The minimum direct gap, formation energy and lattice parameter a given here for 12 crystals with the spinel structure came from PBE calculations run in SIESTA.

```
crystal	minimum direct gap (eV)	formation energy (eV/atom)	a (Å)
MgAl2Se4	2.0	-1.02	10.8917
MgIn2O4	1.7	-1.88	9.1195
K2MoO4	4.3	-2.17	10.0633
Li2MoO4	3.8	-2.22	8.5396
MgIr2O4	1.1	-1.12	8.7545
MgGa2O4	2.9	-2.13	8.5011
MgAl2S4	2.6	-1.32	10.2893
Rb2MoO4	4.3	-2.15	10.4544
Mg2SiO4	4.5	-2.80	8.1780
Sc2CdO4	2.7	-2.93	9.0878
MgSc2O4	3.9	-3.36	8.8330
Na2MoO4	4.2	-2.14	9.2301
```

The minimum direct gap was largest for Mg2SiO4 and smallest for MgIr2O4, with values of 4.5 eV and 1.1 eV. In most pairs of crystals, the one with the larger minimum direct gap had the lower formation energy.

An example that did not follow was Rb2MoO4 against Sc2CdO4. The minimum direct gap was 4.3 eV for Rb2MoO4 and 2.7 eV for Sc2CdO4, yet the formation energy of Rb2MoO4 (−2.15 eV/atom) was higher than that of Sc2CdO4 (−2.93 eV/atom). The mean minimum direct gap was 4.2 eV for the 4 crystals that contain molybdenum and 2.7 eV for the rest.